Calculated work function and mean nearest-neighbour distance for films that contain germanium

Let's start with the table. It holds the work function and mean nearest-neighbour distance of 6 films that contain germanium, all computed with r2SCAN+SOC in the unnamed code.

```
crystal	crystal structure	film	work function (eV)	mean nearest-neighbour distance (Å)
Zr2TaGe2(100)	P4/mbm	3.5 Å	3.927	2.7484
SrAlGe(11-20)	P-6m2	10.7 Å	3.721	2.7754
IrGeP(110)	Pmn2_1	10.1 Å	4.931	2.3275
WGe2(101)	I4/mmm	6.1 Å	4.902	2.6398
Si6GeC(11-20)	R3m	7.4 Å	5.055	2.1621
BaAg2Ge2(100)	I4/mmm	6.8 Å	3.648	2.7296
```

The mean nearest-neighbour distance and the work function mostly pull in opposite directions here. Where the mean nearest-neighbour distance is larger, the work function is usually smaller. Not every pair fits. For Zr2TaGe2(100) the mean nearest-neighbour distance is 2.7484 Å and for BaAg2Ge2(100) it is 2.7296 Å, so Zr2TaGe2(100) is ahead there. Its work function, however, is larger: 3.927 eV for Zr2TaGe2(100), 3.648 eV for BaAg2Ge2(100).